This table covers 6 crystals of space group C222 that contain selenium. Listed are lattice parameters a, calculated at the PBEsol level with Quantum ESPRESSO. The mean atomic mass column is derived from the formula and was not calculated.

```
crystal       mean atomic mass (u)   a (Å)
Ge2BiSb3Se8                  96.52  8.0234
In4Cu2AsPSe4                 84.01  5.8707
Ga4Cu2AsPSe4                 68.98  5.5446
AlSi2Se6                     61.89  6.7410
Sc4Cu2AsPSe4                 60.72  5.8538
Al4Cu2AsPSe4                 54.73  5.5389
```

The largest lattice parameter a in the table belongs to Ge2BiSb3Se8 at 8.0234 Å, the smallest to Al4Cu2AsPSe4 at 5.5389 Å. Mean atomic mass and lattice parameter a tend to rise together: where mean atomic mass is higher, lattice parameter a is usually larger. Compare In4Cu2AsPSe4 and AlSi2Se6: In4Cu2AsPSe4 has the higher mean atomic mass (84.01 u, 61.89 u), yet its lattice parameter a of 5.8707 Å is smaller than that of AlSi2Se6, 6.7410 Å.

Not every crystal here is known to be makeable, since calculations of this kind do not show that. Some exist only on paper.